Computed formation energy and minimum direct gap, crystals that contain scandium

The table below gives calculated formation energy and minimum direct gap for 17 crystals that contain scandium, obtained with LDA as implemented in CP2K. Calculations of this kind cannot tell whether every crystal listed here can be made. Some are known only as theoretical structures.

\begin{tabular}{lrr}
\hline
crystal & formation energy (eV/atom) & minimum direct gap (eV) \\
\hline
ScGe2SbTe5 (P3m1) & -0.412 & 0.287 \\
ScGaIn4N6 (P3m1) & -0.573 & 0.464 \\
Sc2Sb2Te3Se3 (Pm) & -0.734 & 0.446 \\
ScB2N3 (P6\_3/mcm) & -1.251 & 1.277 \\
ScCuI3Br (Cm) & -1.312 & 0.308 \\
Sc2AlInN4 (Cmmm) & -1.508 & 0.765 \\
Sc2AlGaN4 (R3m) & -1.652 & 1.314 \\
Y2ScGaN4 (P4mm) & -1.653 & 0.186 \\
Y2ScGaN4 (R-3m) & -1.698 & 1.289 \\
YSc3InN5 (R3m) & -1.838 & 1.194 \\
ScAlN2 (I4\_1/amd) & -1.915 & 0.858 \\
Sc5InN6 (C2/m) & -1.991 & 1.428 \\
Sc5InN6 (P-3m1) & -1.993 & 1.115 \\
Sc2AlN3 (Immm) & -2.061 & 1.422 \\
ScIn3O6 (R3) & -2.316 & 2.329 \\
ScAl2InO6 (Cm) & -2.980 & 2.766 \\
Sc2O3 (R-3) & -3.857 & 4.128 \\
\hline
\end{tabular}

The largest minimum direct gap in the table belongs to Sc2O3 (4.128 eV), and the smallest to Y2ScGaN4 (P4mm) (0.186 eV). Crystals with a higher formation energy generally have a smaller minimum direct gap, although the pattern is not without exceptions.

ScGaIn4N6 and Y2ScGaN4 (P4mm) go against this tendency. The formation energy of ScGaIn4N6 is higher (−0.573 eV/atom compared with −1.653 eV/atom), but its minimum direct gap, at 0.464 eV, is larger than the 0.186 eV of Y2ScGaN4 (P4mm). Splitting the table, the 3 crystals that contain oxygen average 3.074 eV in minimum direct gap, and the remainder 0.882 eV.